Values of maximum atomic spin moment and maximum gap near the Fermi level across antimony-doped crystals

We report the calculated maximum atomic spin moment and maximum gap near the Fermi level of 6 antimony-doped crystals. All values come from PBEsol runs in SIESTA. The structures used here were obtained from an earlier relaxation with r2SCAN.

```
crystal    crystal structure                             defect  max. spin moment of an atom (μB)  max. gap near the Fermi level (eV)
SiN2                    Pa-3         Sb-doped, cell of 24 atoms                             0.214                                2.73
Ca2SiO4               I4/mmm         Sb-doped, cell of 35 atoms                             0.271                                2.53
Mg2SiO4                P-3m1         Sb-doped, cell of 42 atoms                             0.253                                2.35
ZrHfGe2O8                I-4         Sb-doped, cell of 24 atoms                             0.255                                2.09
MgRhF6                   R-3         Sb-doped, cell of 32 atoms                             0.439                                1.30
InTe                       –  Sb-doped, sheet, cell of 36 atoms                             0.391                                0.97
```

In most cases, the maximum atomic spin moment is smaller where the maximum gap near the Fermi level is larger. The trend does not hold for Sb-doped Ca2SiO4 and Sb-doped Mg2SiO4. Although the maximum gap near the Fermi level of Sb-doped Ca2SiO4 is larger (2.53 eV versus 2.35 eV), its maximum atomic spin moment, 0.271 μB, is larger than that of Sb-doped Mg2SiO4, 0.253 μB.